Below are maximum zone-centre phonon frequency without LO shift, minimum optical phonon frequency and formation energy of 15 crystals that contain silver. None of the values is measured. They were computed in the unnamed code with r2SCAN. The mean atomic mass is not a calculated result. It follows from the formula.

```
crystal     structure  max. phonon at Γ, no LO shift (cm⁻¹)  mean atomic mass (u)  min. optical phonon at Γ (cm⁻¹)  formation energy (eV/atom)
AlAgO2           P3m1                                 680.8                  41.7                           -41.19                      -2.121
AlGa2Ag3O6       C2/m                                 683.9                  48.8                            84.20                      -1.673
Mg2GaAgS4       I-42m                                 355.7                  44.3                            60.87                      -1.163
Cd2Ag3BiO6       C2/m                                 578.5                  71.1                            36.67                      -0.807
AgBiO2           R-3m                                 549.9                  87.2                            13.19                      -0.654
LiAl2AgTe4        I-4                                 326.6                  84.9                            41.16                      -0.650
CdCuAgSiS4        I-4                                 497.2                  55.0                            45.72                      -0.617
InAgHg2Te4      I-42m                                 160.8                 141.8                            22.76                      -0.287
La2TlCdAg4     P4/mmm                                 134.8                 128.3                           -34.16                      -0.281
TlAgTe          P-6m2                                 143.0                 146.6                            28.39                      -0.236
TiAg           P4/nmm                                 301.4                  77.9                            92.40                      -0.039
InAg2Au          P3m1                                 155.6                 131.9                            43.55                      -0.010
NiAgSn         I4/mmm                                 203.3                  95.1                            72.35                       0.054
AgIrWMo          Pmm2                                 237.0                 145.0                            95.09                       0.218
CuAgRu           P3m1                                 227.5                  90.8                            76.27                       0.353
```

The trend is negative. A higher mean atomic mass usually comes with a lower maximum zone-centre phonon frequency without LO shift. The trend fails for Cd2Ag3BiO6 and Mg2GaAgS4. By mean atomic mass, Cd2Ag3BiO6 is ahead: 71.1 u against 44.3 u. By maximum zone-centre phonon frequency without LO shift, the result is higher for Cd2Ag3BiO6: 578.5 cm⁻¹ against 355.7 cm⁻¹. For maximum zone-centre phonon frequency without LO shift, AlGa2Ag3O6 leads with 683.9 cm⁻¹. La2TlCdAg4 comes last with 134.8 cm⁻¹. Of the crystals listed, 4 contain oxygen. On average, their maximum zone-centre phonon frequency without LO shift is 623.3 cm⁻¹. For the others it is 249.4 cm⁻¹.

Negative entries in the table mark imaginary phonon frequencies. Such a frequency shows that the structure is not stable in this form.